For this numerical experiment the band gap, density and volume per atom of 7 crystals of space group R3c were calculated with r2SCAN, using VASP, and the results are collected in the following table.

```
crystal   band gap (eV)  density (g/cm³)  volume per atom (Å³)
TiFeO3             0.17             4.89                  10.3
ScInO3             3.47             5.61                  12.3
CrSbO3             2.46             5.94                  12.4
Ag3SeNO3           0.90             6.46                  14.9
Ag3SbO4            0.00             6.86                  15.4
NaTaO3             3.23             7.07                  11.8
RuBiO3             0.00             9.83                  12.1
```

The calculated volume per atom reaches its largest value for Ag3SbO4, namely 15.4 Å³, and its smallest for TiFeO3, namely 10.3 Å³. No evident connection between the volume per atom and the band gap can be read from the table. A close match in volume per atom between ScInO3 and RuBiO3, 12.3 Å³ compared with 12.1 Å³, does not carry over to the band gap, which is 3.47 eV for the former and 0.00 eV for the latter.